## Maximum atomic spin moment and outward shift of the neighbours for a set of point defects in crystals that contain hydrogen

Listed: maximum atomic spin moment and outward shift of the neighbours of 19 point defects in crystals that contain hydrogen, computed with PBE in VASP 6.6.1.

| crystal | crystal structure | defect | max. spin moment of an atom (μB) | mean outward shift of neighbours (Å) |
|---|---|---|---|---|
| CaH2O2 | – | Ca vacancy, sheet, cell of 34 atoms | 0.2 | 0.064 |
| CrInH2O4 | Pm | Cr-on-In antisite, cell of 32 atoms | 2.9 | −0.125 |
| HfVH4 | R-3m | H vacancy (10-fold site), cell of 23 atoms | 1.0 | −0.022 |
| LiH2N | I-4 | Li vacancy (14-fold site), cell of 31 atoms | 0.2 | −0.108 |
| MgH2 | Pbcn | H vacancy, cell of 23 atoms | 0.0 | 0.013 |
| KH3F4 | R-3c | F vacancy (next to 3 H), cell of 31 atoms | 0.1 | −0.266 |
| BaTiTe2H2 | Pmm2 | H vacancy (2-fold site), +0.75% biaxial strain in the (100) plane, cell of 23 atoms | 0.4 | 0.310 |
| H4NF | P6_3mc | F vacancy, cell of 35 atoms | 0.0 | 0.031 |
| ZrP2H2O6 | – | H vacancy, sheet, cell of 32 atoms | 0.3 | −0.006 |
| CsLiH4SO5 | Cm | H vacancy (site 2 of 3), cell of 23 atoms | 0.2 | 0.355 |
| SrMg2FeH8 | P-3m1 | H vacancy (next to 1 Fe), cell of 35 atoms | 0.5 | 0.005 |
| LiMgH3 | R3c | Li-on-Mg antisite, cell of 70 atoms | 0.0 | 0.010 |
| Sr2H3I | P-3m1 | I vacancy, cell of 23 atoms | 0.0 | −0.008 |
| LaGdH6 | R-3m | La-on-Gd antisite, cell of 32 atoms | 6.7 | 0.077 |
| GdH3O3 | P6_3/m | O vacancy, cell of 27 atoms | 6.8 | −1.007 |
| MgH2SeO5 | C2/c | Mg-on-Se antisite, cell of 36 atoms | 0.7 | 0.278 |
| FeHO2 | Pnma | Fe vacancy, cell of 31 atoms | 3.7 | 0.155 |
| NaLiSiH6 | F-43m | H vacancy, cell of 35 atoms | 0.1 | −0.055 |
| FeH4Cl2O2 | C2/m | O vacancy, cell of 35 atoms | 3.6 | −0.756 |

With almost equal maximum atomic spin moment, 6.7 μB for the La-on-Gd antisite in LaGdH6 and 6.8 μB for the O vacancy in GdH3O3, the two still differ clearly in outward shift of the neighbours (0.077 Å and −1.007 Å). The maximum atomic spin moment and the outward shift of the neighbours appear unrelated here.